# Results of a calculation of Young's modulus and volume per atom for crystals of space group C2/m

The table below lists the Young's modulus and volume per atom of 10 crystals of space group C2/m, all of which were calculated with PET-OMat-S in UPET.

```
crystal     Young's modulus (GPa)  volume per atom (Å³)
Ta7NbC8                       443                 11.25
HfV3C4                        404                  9.90
SiC                           349                 11.04
ZrSiGe4N8                     332                 10.63
ScAlGa6N8                     326                  9.87
Ta2NbWO8                      203                 12.34
Ca2VPtO6                      193                 11.46
HfTiMo2Si4                    180                 15.54
Al5Ni                          96                 14.89
SiSn                           85                 27.63
```

The calculated volume per atom reaches its largest value for SiSn, namely 27.63 Å³, and its smallest for ScAlGa6N8, namely 9.87 Å³. As a rule, though not without exceptions, the crystals with a higher Young's modulus are those with a smaller volume per atom. Not all crystals follow the trend, as Ta7NbC8 and ScAlGa6N8 show. The Young's modulus is higher for Ta7NbC8 (443 GPa versus 326 GPa), but the volume per atom of Ta7NbC8, 11.25 Å³, is larger than that of ScAlGa6N8, 9.87 Å³.